### Density and volume per atom of crystals of space group P-6m2 that contain fluorine

This table covers 6 crystals of space group P-6m2 that contain fluorine. The columns give density and volume per atom, calculated with PET-MAD-S 1.6+D3(BJ) using UPET 0.3.1. The formula of each crystal fixes its mean atomic mass. The calculations play no part in it.

| crystal | density (g/cm³) | mean atomic mass (u) | volume per atom (Å³) |
|---|---|---|---|
| HfGaP2F | 5.907 | 65.83 | 18.50 |
| ZrGaP2F | 4.264 | 48.38 | 18.84 |
| MgZnAsF | 4.156 | 45.90 | 18.34 |
| MgZnPF | 3.430 | 34.91 | 16.90 |
| MgZnNF | 4.346 | 30.67 | 11.72 |
| KSrCO3F | 3.094 | 29.39 | 15.77 |

The largest volume per atom belongs to ZrGaP2F. The smallest belongs to MgZnNF. On the whole, the mean atomic mass follows the volume per atom upward. ZrGaP2F and HfGaP2F go against the tendency. The volume per atom is larger for ZrGaP2F, at 18.84 Å³ against 18.50 Å³. Its mean atomic mass is still lower, at 48.38 u against 65.83 u. The mean volume per atom is 18.08 Å³ among the 3 crystals that contain phosphorus. It is 15.28 Å³ among the others. In the series MgZnNF 11.72 Å³, MgZnPF 16.90 Å³, MgZnAsF 18.34 Å³, one element moves down a group. The volume per atom rises at each step. HfGaP2F and MgZnAsF have nearly the same volume per atom, 18.50 Å³ and 18.34 Å³. Their mean atomic mass differs clearly: 65.83 u against 45.90 u.

Calculations of this kind do not show whether all of these crystals can be made. Some exist only on paper.